Values of distance to the site's neighbours and density of states near the Fermi level for point defects in crystals that contain copper

Here 13 point defects in crystals that contain copper are listed with distance to the site's neighbours and density of states near the Fermi level. These values were calculated in CP2K with PBE.

| crystal | crystal structure | defect | mean distance to neighbours (Å) | DOS within 0.4 eV of the Fermi level (states/eV per atom) |
|---|---|---|---|---|
| Cu3Pd | P4/mmm | 25% Au, −2% biaxial strain in the (001) plane | 2.6388 | 0.32 |
| Al4CuIr | I422 | Ga-doped, cell of 24 atoms | 2.6679 | 0.39 |
| ZrCuSiAs | P4/nmm | 12.5% Ga | 2.7468 | 0.20 |
| CuAgPt | P3m1 | 25% Au | 2.8191 | 0.42 |
| CoCuSi4 | R-3m | As-doped, +4.5% biaxial strain in the (0001) plane, cell of 24 atoms | 2.6796 | 0.33 |
| LaCu2Ge2 | I4/mmm | 25% Al | 2.4925 | 0.34 |
| CuTe | – | 12.5% Cl, sheet | 2.5105 | 0.34 |
| Cu3SbSe4 | I-42m | Ge-doped, cell of 32 atoms | 2.4899 | 0.46 |
| Al2Cu | P-3m1 | Sn-doped, cell of 27 atoms | 2.9160 | 0.27 |
| CuAg11Sn4 | Pmm2 | 25% Ge | 2.9727 | 0.26 |
| CuAuSn2 | P3m1 | 11.1% Li | 2.8441 | 0.35 |
| Al4CuPt | I422 | 6.25% In | 3.0765 | 0.37 |
| In4CuAg | I422 | 25% Mg | 2.9615 | 0.40 |

The distance to the site's neighbours does not follow the density of states near the Fermi level in any clear way here. Crystals that contain silver number 3. Their distance to the site's neighbours averages 2.9178 Å. The rest average 2.7063 Å.